**Point defects in crystals that contain aluminium: distance to the site's neighbours and change in volume per atom**

The table lists the distance to the site's neighbours and change in volume per atom of 11 point defects in crystals that contain aluminium, calculated with PBE in CP2K.

\begin{tabular}{lrrrr}
\hline
crystal & crystal structure & defect & mean distance to neighbours (Å) & change in volume (\%) \\
\hline
Al2AsP & P-4m2 & Se-doped, cell of 32 atoms & 2.57 & -0.33 \\
Ta3Al5 & Pmmm & 10\% Sn & 2.93 & 2.85 \\
GaAlP2 & R3m & 25\% Si & 2.33 & -1.30 \\
Nb3Al & Pm-3n & 16.7\% Zr & 3.07 & 3.22 \\
Al2SbAs & P-4m2 & Sn-doped, cell of 32 atoms & 2.68 & 1.69 \\
Al2Ga2InAs5 & R3m & Sn-doped, cell of 30 atoms & 2.72 & 2.57 \\
Nb2AlC & P6\_3/mmc & 12.5\% B & 2.22 & 0.54 \\
AlGa2As3 & P3m1 & Te-doped, cell of 24 atoms & 2.73 & 3.58 \\
AlGa5N6 & P3m1 & 5.56\% O & 2.05 & 1.28 \\
AlRhO3 & P6\_3/mmc & 16.7\% N & 2.04 & 0.46 \\
TiAl & P4/mmm & 25\% Zr & 2.89 & 5.27 \\
\hline
\end{tabular}

The change in volume per atom ranges from −1.30 % for GaAlP2 with 25% Si to 5.27 % for TiAl with 25% Zr. As a rule, though with exceptions, the crystals with a larger distance to the site's neighbours also have a larger change in volume per atom. The tendency does not hold for Se-doped Al2AsP and AlGa5N6 with 5.56% O. The distance to the site's neighbours of Se-doped Al2AsP is larger, 2.57 Å against 2.05 Å, but its change in volume per atom, −0.33 %, is smaller than that of AlGa5N6 with 5.56% O, 1.28 %.